The following table covers 11 crystals that contain sulfur and gives their density, formation energy, minimum direct gap and mean nearest-neighbour distance as calculated with rev-vdW-DF2 in VASP 6.6.1.

| crystal | density (g/cm³) | formation energy (eV/atom) | minimum direct gap (eV) | mean nearest-neighbour distance (Å) |
|---|---|---|---|---|
| Ge2As2Te4S (R3m) | 5.8 | -0.08 | 0.5 | 2.78 |
| Pb2SeS (Pmn2_1) | 7.8 | -0.61 | 0.3 | 2.99 |
| Pb2SeS (P4/mmm) | 7.8 | -0.61 | 0.3 | 3.03 |
| Bi2Te2S (Cm) | 7.4 | -0.22 | 0.5 | 2.85 |
| HfPtS4 (P2/m) | 6.8 | -1.02 | 0.9 | 2.45 |
| ZrPtSe2S2 (Pm) | 6.5 | -0.91 | 0.6 | 2.48 |
| Ge2Sb2Se2S3 (P3m1) | 5.1 | -0.31 | 0.2 | 2.74 |
| ZnSn7S8 (Cm) | 4.9 | -0.55 | 0.9 | 2.56 |
| Hf2SeS3 (P3m1) | 6.4 | -1.63 | 1.3 | 2.56 |
| WMoTe2S2 (Cm) | 7.5 | -0.55 | 1.1 | 2.51 |
| Ge4TeSeS2 (Cm) | 4.9 | -0.25 | 0.9 | 2.51 |

The mean nearest-neighbour distance ranges from 2.45 Å for HfPtS4 up to 3.03 Å for Pb2SeS (P4/mmm). A larger minimum direct gap usually goes with a smaller mean nearest-neighbour distance in this set. The trend fails for Hf2SeS3 against ZrPtSe2S2: Hf2SeS3 leads in minimum direct gap (1.3 eV against 0.6 eV), but its mean nearest-neighbour distance is larger (2.56 Å against 2.48 Å).